For 9 crystals of space group P3m1 that contain magnesium, the formation energy and mean nearest-neighbour distance were calculated with PBEsol. The calculations were done in VASP. The table shows the results. Not every crystal here has been made. Some exist only on paper. The calculations do not tell us which ones can be made.

```
crystal	formation energy (eV/atom)	mean nearest-neighbour distance (Å)
MgCdCoO3	-1.404	2.006
Mg3Se2S	-1.273	2.505
Mg3Sn3SeS5	-0.890	2.718
CaMg2SbAs	-0.810	2.801
Mg2HgTe3	-0.588	2.795
MgCd2Hg3Se6	-0.483	2.630
MgZn2AsP	-0.342	2.513
SrCa3Mg8	-0.108	3.257
BaCaY2Mg8	-0.062	3.198
```

Among these crystals, the formation energy is highest for BaCaY2Mg8, with −0.062 eV/atom. It is lowest for MgCdCoO3, with −1.404 eV/atom. When the mean nearest-neighbour distance is larger, the formation energy is usually higher too. One exception can be seen when CaMg2SbAs is compared with MgZn2AsP. CaMg2SbAs has the larger mean nearest-neighbour distance, 2.801 Å against 2.513 Å. But its formation energy is lower, −0.810 eV/atom against −0.342 eV/atom.